The following table contains calculated values of ionisation energy, electron affinity and minimum direct gap for 11 films that contain oxygen. The calculations were carried out in Quantum ESPRESSO with PBE. Before these calculations, the crystal structures had been relaxed with LDA.

\begin{tabular}{lrrrrr}
\hline
crystal & crystal structure & film & ionisation energy (eV) & electron affinity (eV) & minimum direct gap (eV) \\
\hline
HfGeO4(100) & Cmmm & 12.9 Å & 7.9 & 6.449 & 1.426 \\
GeO2(0001) & P3\_221 & 5.6 Å & 7.9 & 5.725 & 2.273 \\
SiO2(001) & P4\_12\_12 & 8.6 Å & 7.9 & 4.157 & 3.800 \\
TiSnO4(100) & I-4m2 & 7.6 Å & 7.0 & 4.128 & 3.285 \\
CaMoO4(001) & I4\_1/a & 11.1 Å & 7.3 & 3.954 & 3.352 \\
TiO2(001) & rutile & 14.6 Å & 6.0 & 3.679 & 2.348 \\
ZrO2(100) & P4\_2/nmc & 10.7 Å & 5.6 & 2.133 & 3.465 \\
YClO(101) & P4/nmm & 9.9 Å & 6.4 & 2.022 & 4.505 \\
HfO2(100) & P4\_2/nmc & 7.0 Å & 5.6 & 1.804 & 3.881 \\
Al2O3(0001) & – & 9 Å, Al at the surface & 6.4 & 1.634 & 4.767 \\
MgO(001) & rock salt & 10.4 Å & 5.2 & 1.456 & 3.701 \\
\hline
\end{tabular}

For Al2O3(0001), the minimum direct gap is largest in the table, at 4.767 eV. For HfGeO4(100), it is smallest, at 1.426 eV. In general, the electron affinity tends to be smaller where the minimum direct gap is larger. This is a tendency, not a strict rule. Not all crystals follow the trend, as SiO2(001) and TiO2(001) show. The minimum direct gap is larger for SiO2(001) (3.800 eV versus 2.348 eV), but the electron affinity of SiO2(001), 4.157 eV, is larger than that of TiO2(001), 3.679 eV. A further exception is found for YClO(101) and MgO(001). The larger minimum direct gap is held by YClO(101) (4.505 eV against 3.701 eV), yet its electron affinity is larger: 2.022 eV compared with 1.456 eV for MgO(001).